We calculated mean nearest-neighbour distance and surface energy for 9 films with (100) faces. All values come from PET-OMat-S calculations carried out in UPET.

```json
[
  {"crystal": "TiGaSb(100)", "crystal structure": "Fdd2", "film": "5.3 Å", "mean nearest-neighbour distance (Å)": 2.65, "surface energy (J/m²)": 0.615},
  {"crystal": "MgCuP(100)", "crystal structure": "Pnma", "film": "9.7 Å", "mean nearest-neighbour distance (Å)": 2.44, "surface energy (J/m²)": 0.805},
  {"crystal": "Ga2AsP(100)", "crystal structure": "P-4m2", "film": "17.7 Å", "mean nearest-neighbour distance (Å)": 2.41, "surface energy (J/m²)": 0.621},
  {"crystal": "NiGe(100)", "crystal structure": "Pnma", "film": "10.6 Å", "mean nearest-neighbour distance (Å)": 2.37, "surface energy (J/m²)": 1.631},
  {"crystal": "YSc4N5(100)", "crystal structure": "C2/m", "film": "18.8 Å", "mean nearest-neighbour distance (Å)": 2.18, "surface energy (J/m²)": 2.682},
  {"crystal": "Si4C(100)", "crystal structure": "I-4m2", "film": "3.5 Å", "mean nearest-neighbour distance (Å)": 2.03, "surface energy (J/m²)": 0.952},
  {"crystal": "AlGaO3(100)", "crystal structure": "C2/m", "film": "17.9 Å", "mean nearest-neighbour distance (Å)": 1.82, "surface energy (J/m²)": 0.413},
  {"crystal": "LiMnPO4(100)", "crystal structure": "I-4", "film": "9.7 Å", "mean nearest-neighbour distance (Å)": 1.67, "surface energy (J/m²)": 0.601},
  {"crystal": "Al2B3N5(100)", "crystal structure": "C2", "film": "12.5 Å", "mean nearest-neighbour distance (Å)": 1.59, "surface energy (J/m²)": 2.199}
]
```

- In surface energy, the table spans from AlGaO3(100), at 0.413 J/m², up to YSc4N5(100), at 2.682 J/m².
- Sorting the crystals by surface energy does not bring any clear order into their mean nearest-neighbour distances.
- Averaged over the 3 crystals that contain gallium, the surface energy is 0.550 J/m², while the remaining crystals average 1.478 J/m².